**Crystals with the zinc-blende structure: minimum direct gap, lattice parameter a and density**

This table holds calculated minimum direct gap, lattice parameter a and density for 10 crystals with the zinc-blende structure. The method was SCAN, run in GPAW. Mean atomic mass comes from the chemical formula alone. No calculation was needed for it.

| crystal | minimum direct gap (eV) | a (Å) | mean atomic mass (u) | density (g/cm³) |
|---|---|---|---|---|
| AlSb | 1.830 | 6.15 | 74 | 4.24 |
| MgTe | 3.061 | 6.45 | 76 | 3.75 |
| BAs | 3.581 | 4.78 | 43 | 5.23 |
| CuI | 1.520 | 6.03 | 95 | 5.78 |
| BP | 3.793 | 4.53 | 21 | 2.99 |
| AlN | 4.885 | 4.37 | 20 | 3.26 |
| SiGe | 2.114 | 5.54 | 50 | 3.93 |
| ZnTe | 1.652 | 6.07 | 96 | 5.74 |
| ZrC | 0.753 | 5.07 | 52 | 5.26 |
| HfC | 0.555 | 5.01 | 95 | 10.08 |

The largest lattice parameter a belongs to MgTe, with 6.45 Å. The smallest lattice parameter a belongs to AlN, with 4.37 Å. Crystals with a larger lattice parameter a tend to have a higher mean atomic mass as well. The rule is not strict. AlSb and HfC break the pattern. With 6.15 Å against 5.01 Å, AlSb has the larger lattice parameter a. Its mean atomic mass of 74 u is lower than the 95 u of HfC. ZrC and HfC have almost the same lattice parameter a: 5.07 Å and 5.01 Å. Their mean atomic mass differs clearly, 52 u against 95 u.